Band gaps across crystals that contain selenium

This brief covers 8 crystals that contain selenium. Their band gaps, as listed in the table, were calculated with LDA in Quantum ESPRESSO. The structures used here are those obtained from an earlier relaxation with r2SCAN. Unlike the other columns, the mean atomic mass is determined by the formula alone. These results do not indicate whether each crystal can actually be prepared. Some of the crystals exist only in calculations.

```
crystal     structure  band gap (eV)  mean atomic mass (u)
Pb3Se2S         P-3m1           0.28                135.27
MgAg2GeSe4        I-4           0.36                 78.57
AlGaAg2Se4        I-4           0.56                 78.54
GaSe             Pnnm           0.90                 74.35
Mg3Te2Se         C222           1.01                 67.85
Mg3CdSeS3        Amm2           1.75                 45.06
Rb2SeCl6        Fm-3m           2.40                 51.40
Mg3Se2S          P3m1           2.45                 43.82
```

Crystals with a larger band gap tend to have a lower mean atomic mass. The tendency does not hold for Rb2SeCl6 compared with Mg3CdSeS3. Although the band gap of Rb2SeCl6 is larger, 2.40 eV as opposed to 1.75 eV, its mean atomic mass of 51.40 u is higher than the 45.06 u of Mg3CdSeS3.